The following table gives the volumes per atom for 10 crystals of space group Pmmn that contain niobium. The values are results of PET-MAD-S 1.6 calculations run in UPET 0.3.1. No calculation is involved in the mean atomic mass, which is fixed by the chemical formula.

| crystal | volume per atom (Å³) | mean atomic mass (u) |
|---|---|---|
| Nb2O5 | 14.02 | 38 |
| NbNi3 | 12.06 | 67 |
| Ti2NbN3 | 9.94 | 38 |
| NbNi2Ge | 13.30 | 71 |
| Nb2SiC | 13.99 | 56 |
| Nb2CN | 11.15 | 53 |
| ZrTiNb2Si4 | 16.04 | 55 |
| HfNbN2 | 11.07 | 75 |
| TaNbN2 | 10.70 | 75 |
| TiNb | 17.80 | 70 |

For the crystals considered here, the volume per atom and the mean atomic mass vary largely independently of each other. Averaged over the 4 crystals that contain nitrogen, the volume per atom is 10.71 Å³. The average for the other crystals is 14.54 Å³.